For 10 crystals of space group P3m1, the table gives the lattice parameter a, effective electron mass and band gap, as calculated with rev-vdW-DF2 in CP2K 2026.2.

\begin{tabular}{lrrr}
\hline
crystal & a (Å) & electron mass (mₑ) & band gap (eV) \\
\hline
SrAlSiH & 4.22 & 0.3 & 0.6 \\
BaAlSiH & 4.33 & 0.3 & 0.7 \\
K2Pb2SbP & 4.45 & 0.3 & 0.4 \\
Al5InP6 & 3.93 & 0.4 & 1.4 \\
Al5GaAs3P3 & 3.96 & 0.4 & 1.2 \\
W4Te7Se & 3.56 & 0.5 & 0.3 \\
K2Sn2SbP & 4.28 & 0.5 & 0.3 \\
WMoTeSe3 & 3.39 & 0.7 & 0.6 \\
HfSiC2 & 3.31 & 0.8 & 1.1 \\
HfTiS4 & 3.52 & 0.9 & 0.4 \\
\hline
\end{tabular}

For the 4 crystals that contain aluminium, the effective electron mass averages 0.3 mₑ. For the remaining crystals it averages 0.6 mₑ. In most cases, the crystal with the larger effective electron mass has the smaller lattice parameter a. An exception: the effective electron mass of K2Sn2SbP is larger than that of Al5InP6 (0.5 mₑ against 0.4 mₑ), but its lattice parameter a is larger (4.28 Å against 3.93 Å).